This table gathers calculated values of mean nearest-neighbour distance, density and formation energy for 8 crystals of space group P3m1 that contain antimony. The calculations used PBE and were run in VASP 6.6.1. The mean atomic mass comes from the formula alone and needs no calculation.

```
crystal     mean atomic mass (u)  mean nearest-neighbour distance (Å)  density (g/cm³)  formation energy (eV/atom)
BaCd2BiSb                  138.6                                 3.09              6.6                     −0.4850
NbCdSb2                    112.2                                 2.78              6.6                      0.3116
Ga2InSb2As                  95.5                                 2.63              5.3                     −0.1470
Ga2SbAs                     84.0                                 2.55              5.2                     −0.2092
Ga3Sb2P                     80.6                                 2.53              5.0                     −0.1790
AlCo2Ag2Sb                  80.4                                 2.55              8.0                      0.1067
BSbP2                       48.6                                 2.17              4.1                      0.2175
B2SbN                       39.3                                 1.79              5.3                      0.8030
```

Crystals with a larger mean nearest-neighbour distance tend to have a higher mean atomic mass as well. The trend does not hold for AlCo2Ag2Sb and Ga3Sb2P. Although AlCo2Ag2Sb has the larger mean nearest-neighbour distance (2.55 Å versus 2.53 Å), its mean atomic mass of 80.4 u is lower than the 80.6 u of Ga3Sb2P. Volumes from PBE tend to be slightly larger than measured ones, which makes the densities slightly too low.